# Calculated minimum direct gap and surface energy for films that contain magnesium

The table lists 13 films that contain magnesium with their minimum direct gap and surface energy. Every value comes from my r2SCAN calculations in the unnamed code.

```
crystal             crystal structure    film  minimum direct gap (eV)  surface energy (J/m²)
MgSiO3(001)                      C2/m  16.7 Å                      3.5                   1.69
Mg2InCuS4(100)                  I-42m   8.4 Å                      1.5                   1.24
Mg4ZnO5(010)                     Immm   6.3 Å                      3.3                   1.04
MgNiO3(0001)                      R-3  18.0 Å                      1.2                   1.00
Mg2AlAgS4(100)                  I-42m  14.2 Å                      2.1                   0.94
Mg2Ge(110)               antifluorite  11.2 Å                      0.5                   0.90
Mg6Se5S(010)                     C2/m  11.5 Å                      1.8                   0.78
Mg2Cd2HgTeSe4(100)                 C2   4.8 Å                      1.6                   0.60
MgCd5SeS5(10-10)                 P31m   6.2 Å                      2.6                   0.46
MgTe(10-10)                 NiAs type   7.2 Å                      2.4                   0.44
MgZnTe2(110)                    I-42d   6.7 Å                      2.5                   0.37
MgZn2Te3(100)                    Imm2   4.4 Å                      3.1                   0.27
MgZnHgTe3(11-20)                 P3m1  11.2 Å                      1.6                   0.25
```

I looked for a trend between minimum direct gap and surface energy, but the values look scattered. Among the 5 crystals that contain tellurium, the mean surface energy is 0.39 J/m², compared with 1.01 J/m² for the remaining ones. The spread in surface energy is set by MgSiO3(001), at 1.69 J/m², and MgZnHgTe3(11-20), at 0.25 J/m².